Here are effective hole mass, band gap and formation energy for 10 crystals of four elements. Every value was calculated with r2SCAN, using the unnamed code.

```
crystal     structure  hole mass (mₑ)  band gap (eV)  formation energy (eV/atom)
Si4GeSnC2          Pm             0.2          0.370                        0.31
V4Fe4BiSb3      P-43m             1.2          0.557                        0.01
ZnBe2CdTe4         Cm             0.3          2.227                       -0.48
Hf2NiPtGe2      P-4m2             0.4          0.474                       -0.91
YScInN3          Amm2             0.7          1.406                       -1.28
LiSn2BiO6          R3             1.7          2.592                       -1.70
HfTiGe2O6        I4mm             0.7          1.869                       -2.36
TaAlPb2O6        Pmm2             0.5          2.061                       -2.42
SrSc2SnO6         R32             1.6          1.943                       -2.94
ZrHfTi2O8        Pmmm             2.3          2.265                       -3.46
```

For Si4GeSnC2 the effective hole mass is 0.2 mₑ, the smallest in the set, whereas ZrHfTi2O8 reaches 2.3 mₑ, the largest. Crystals with a larger effective hole mass mostly have a lower formation energy, though not in every case. Not every crystal follows the trend. For V4Fe4BiSb3 the effective hole mass is 1.2 mₑ, larger than the 0.5 mₑ of TaAlPb2O6, and still its formation energy (0.01 eV/atom) is higher than that of TaAlPb2O6 (-2.42 eV/atom). The 5 crystals that contain oxygen have a mean effective hole mass of 1.4 mₑ, the others one of 0.6 mₑ.